# Calculated values of mean nearest-neighbour distance and Debye temperature across crystals that contain carbon

The table that follows reports the mean nearest-neighbour distance and Debye temperature of 10 crystals that contain carbon, each calculated with MACE-MPA-0 in MACE.

```
crystal,structure,mean nearest-neighbour distance (Å),elastic Debye temperature (K)
WMo5C6,Amm2,2.1889,622.7
TiMoCN,P3m1,2.1575,630.6
Zr2Ti2CN3,R-3m,2.2133,733.1
NbVCN,Pmm2,2.1545,624.0
HfTaC2,P-6m2,2.1665,365.1
TaSiC2,R3m,1.9584,382.5
Hf2TiC2N,P3m1,2.2360,608.3
Si5Ge2PbC4,R3,2.0337,372.0
Si4Sn3C,Pm,2.2515,287.4
Hf3CN2,Immm,2.2664,532.6
```

The data give no clear sign that the mean nearest-neighbour distance depends on the Debye temperature in this set. The mean nearest-neighbour distance ranges from 1.9584 Å for TaSiC2 up to 2.2664 Å for Hf3CN2.